Computed values of change in volume per atom, distance to the site's neighbours and substitution energy for bismuth-doped crystals

For 14 bismuth-doped crystals, the change in volume per atom, distance to the site's neighbours and substitution energy were obtained from r2SCAN calculations carried out with the unnamed plane-wave code, and the results are collected in the following table.

| crystal | crystal structure | defect | change in volume (%) | mean distance to neighbours (Å) | substitution energy (eV) |
|---|---|---|---|---|---|
| SiO2 | P3_221 | Bi-doped, cell of 27 atoms | 8.0 | 2.090 | 7.81 |
| NbC | rock salt | Bi-doped, cell of 32 atoms | 2.9 | 2.348 | 7.44 |
| TaMoCN | P3m1 | Bi-doped, cell of 32 atoms | 2.4 | 2.435 | 7.23 |
| SrCaTi2O6 | I-42m | Bi-doped, cell of 40 atoms | 0.9 | 2.557 | 5.93 |
| WMoSi4C6 | P3m1 | Bi-doped, cell of 48 atoms | 2.5 | 2.206 | 4.92 |
| ZnS | zinc blende | Bi-doped, cell of 32 atoms | 3.1 | 2.601 | 4.23 |
| MgSe | wurtzite | Bi-doped, cell of 48 atoms | 1.9 | 2.953 | 3.98 |
| NiSi | P2_13 | Bi-doped, cell of 32 atoms | 7.5 | 2.812 | 3.19 |
| Cu2HgSiTe4 | I-42m | Bi-doped, cell of 32 atoms | 0.5 | 2.687 | 1.13 |
| Sn3PbTe4 | Cmmm | Bi-doped, cell of 32 atoms | 0.3 | 3.179 | 0.79 |
| Si5Ge3Sn6 | Cm | Bi-doped, cell of 28 atoms | 1.0 | 2.881 | 0.70 |
| Si3Ge2SnC2 | P3m1 | Bi-doped, cell of 32 atoms | 3.8 | 2.564 | 0.42 |
| Si2Ge2SnC | Cm | Bi-doped, cell of 36 atoms | 0.7 | 2.698 | 0.18 |
| Ge2Sb2Te5 | Cm | Bi-doped, cell of 36 atoms | 0.7 | 3.150 | -0.23 |

At the upper end of the range of distances to the site's neighbours stands Bi-doped Sn3PbTe4 with 3.179 Å, and at the lower end Bi-doped SiO2 with 2.090 Å. A larger distance to the site's neighbours is usually accompanied by a lower substitution energy in this table. Not every crystal fits. Bi-doped MgSe has a larger distance to the site's neighbours than Bi-doped Si3Ge2SnC2 (2.953 Å against 2.564 Å), but a higher substitution energy (3.98 eV against 0.42 eV). Those 3 crystals in the table that contain tellurium average 3.005 Å in distance to the site's neighbours, while the others average 2.559 Å. Bi-doped ZnS and Bi-doped Si3Ge2SnC2 have nearly the same distance to the site's neighbours, 2.601 Å and 2.564 Å, yet their substitution energies differ clearly, at 4.23 eV and 0.42 eV.

The defects are neutral, and their energies refer to atoms exchanged with the pure elements.